# Crystals of space group Cm: density and maximum zone-centre phonon frequency without LO shift

The rows hold 14 crystals of space group Cm. Their density and maximum zone-centre phonon frequency without LO shift are calculated values, obtained with PET-OMat-S in UPET.

<table>
<tr><th>crystal</th><th>density (g/cm³)</th><th>max. phonon at Γ, no LO shift (cm⁻¹)</th></tr>
<tr><td>GaIn5As6</td><td>5.285</td><td>221.1</td></tr>
<tr><td>ScGe2SbTe5</td><td>5.595</td><td>196.6</td></tr>
<tr><td>Hf2NbW2N5</td><td>13.321</td><td>641.6</td></tr>
<tr><td>Si4Ge7Sn</td><td>4.353</td><td>438.1</td></tr>
<tr><td>Al2In4As3P3</td><td>4.450</td><td>371.4</td></tr>
<tr><td>AlGa5Bi6</td><td>6.654</td><td>262.5</td></tr>
<tr><td>Hg5SeS4</td><td>7.250</td><td>260.4</td></tr>
<tr><td>In5Sb2As2P</td><td>5.254</td><td>279.2</td></tr>
<tr><td>Sn7Te3Se3S</td><td>5.863</td><td>176.7</td></tr>
<tr><td>Al4GaAsP4</td><td>2.924</td><td>427.9</td></tr>
<tr><td>Al2GaIn2P5</td><td>3.684</td><td>422.8</td></tr>
<tr><td>Al3Ga3Bi2SbAs3</td><td>5.264</td><td>300.1</td></tr>
<tr><td>NbVMoO6</td><td>4.955</td><td>704.9</td></tr>
<tr><td>TiTa5C2N4</td><td>12.293</td><td>758.8</td></tr>
</table>

Here the maximum zone-centre phonon frequency without LO shift of a crystal does not help to predict its density. Of the crystals, 4 contain phosphorus. Their mean density is 4.078 g/cm³, against 7.083 g/cm³ for the others.